For 18 crystals of three elements, the band gap and density were calculated with revPBE+D3, using GPAW, and the results are collected in the table. The column of mean atomic mass comes from the formula, not from the calculations.

\begin{tabular}{lrrrr}
\hline
crystal & structure & mean atomic mass (u) & band gap (eV) & density (g/cm³) \\
\hline
Cu2NF & P-4m2 & 40.02 & 0.0 & 5.664 \\
Hg2TeS & P3m1 & 140.21 & 0.0 & 7.777 \\
Cd2TeS & P3m1 & 96.12 & 0.2 & 5.464 \\
AgBiS2 & R-3m & 95.24 & 0.6 & 7.100 \\
AlBP2 & P-4m2 & 24.93 & 0.7 & 2.613 \\
SiPbC2 & P6\_3mc & 64.83 & 0.8 & 7.607 \\
AlB3P4 & P-43m & 22.91 & 1.0 & 2.748 \\
Ga2SeS & P6\_3mc & 62.62 & 1.0 & 4.409 \\
Al3BP4 & P-43m & 26.96 & 1.1 & 2.471 \\
ZnSnO2 & P4mm & 54.02 & 1.3 & 5.426 \\
MgSnO2 & P4mm & 43.75 & 1.4 & 4.304 \\
GaAlP2 & Pmc2\_1 & 39.66 & 1.5 & 3.175 \\
SiSnC2 & P6\_3mc & 42.70 & 1.6 & 5.364 \\
Zn2SeS & P3m1 & 60.45 & 1.7 & 4.844 \\
GeSiC2 & P6\_3mc & 31.18 & 2.3 & 4.567 \\
K2TeCl6 & Fm-3m & 46.50 & 2.5 & 2.632 \\
Cs2TeCl6 & Fm-3m & 67.35 & 2.8 & 3.235 \\
MgGeO3 & R-3 & 28.99 & 3.8 & 4.817 \\
\hline
\end{tabular}

The highest density in this set belongs to Hg2TeS (7.777 g/cm³) and the lowest to Al3BP4 (2.471 g/cm³). In most pairs of crystals, the one with the higher mean atomic mass also has the higher density. Cs2TeCl6 and Cu2NF go against this tendency: Cs2TeCl6 has the higher mean atomic mass (67.35 u against 40.02 u), yet its density is lower, 3.235 g/cm³ against 5.664 g/cm³. The atoms of Cs2TeCl6 are heavier than those of Cu2NF, yet Cs2TeCl6 is less dense. The reason is the volume per atom, which is 34.6 Å³ for Cs2TeCl6 and 11.7 Å³ for Cu2NF. A further exception is K2TeCl6: its mean atomic mass of 46.50 u is higher than that of MgGeO3 (28.99 u), yet its density of 2.632 g/cm³ is lower than that of MgGeO3, which is 4.817 g/cm³. Why is K2TeCl6 less dense than MgGeO3 when its atoms are heavier? They take up more room, at 29.3 Å³ per atom against 10.0 Å³. Cu2NF and GaAlP2 have nearly the same mean atomic mass, 40.02 u and 39.66 u, but clearly different density: 5.664 g/cm³ against 3.175 g/cm³. Splitting the table into the 3 crystals that contain boron and the rest gives mean density values of 2.611 g/cm³ and 5.092 g/cm³.